Table of longitudinal speed of sound and Poisson's ratio for crystals of two elements

This file holds longitudinal speed of sound and Poisson's ratio for 6 crystals of two elements. The values come from r2SCAN calculations run in VASP. Mean atomic mass comes from the chemical formula, not from the calculations.

| crystal | longitudinal speed of sound (km/s) | Poisson's ratio | mean atomic mass (u) |
|---|---|---|---|
| HfPt (CsCl type) | 3.780 | 0.413 | 187 |
| Pd3Pt (Cu3Au type) | 4.387 | 0.392 | 129 |
| SrPd2 (cubic Laves) | 4.106 | 0.329 | 100 |
| NiAg3 (Cu3Au type) | 4.031 | 0.382 | 96 |
| FeF2 (P4_2/mnm) | 6.068 | 0.360 | 31 |
| AlP (zinc blende) | 8.260 | 0.260 | 29 |

As a rule of thumb, a higher mean atomic mass comes with a higher Poisson's ratio in this table. Some crystals do not follow it. One exception is SrPd2. It has a higher mean atomic mass than NiAg3 (100 u against 96 u), but its Poisson's ratio is lower (0.329 against 0.382). The Poisson's ratio is highest for HfPt and lowest for AlP. The values are 0.413 and 0.260.